Computed elastic constant C11 and effective hole mass of crystals that contain silicon

The values of elastic constant C11 and effective hole mass in the table come from PBEsol calculations in VASP 6.6.1 on 10 crystals that contain silicon. These results leave open whether all of the crystals can be made. Several exist only on paper.

| crystal | C11 (GPa) | hole mass (mₑ) |
|---|---|---|
| ZnGa2SiAs4 (I-42m) | 112.8 | 0.13 |
| SiGe (I-4m2) | 165.8 | 0.14 |
| Si5Ge (P3m1) | 178.1 | 0.19 |
| ZnSiP2 (I-42d) | 144.3 | 0.26 |
| Si2SnC3 (P3m1) | 382.8 | 0.49 |
| HfNiSi (half-Heusler) | 295.6 | 0.71 |
| TiSi2C3 (P3m1) | 384.9 | 0.75 |
| SiBPN4 (R3) | 446.2 | 1.14 |
| YTaSi2O8 (I-4) | 422.9 | 1.49 |
| SiSn3O8 (R-3) | 417.3 | 2.22 |

The elastic constant C11 reaches its maximum for SiBPN4 (446.2 GPa) and its minimum for ZnGa2SiAs4 (112.8 GPa). A higher elastic constant C11 tends to go with a larger effective hole mass in this set. An exception is SiBPN4, whose elastic constant C11 of 446.2 GPa is higher than that of SiSn3O8 (417.3 GPa), while its effective hole mass, 1.14 mₑ, is smaller than that of SiSn3O8, 2.22 mₑ.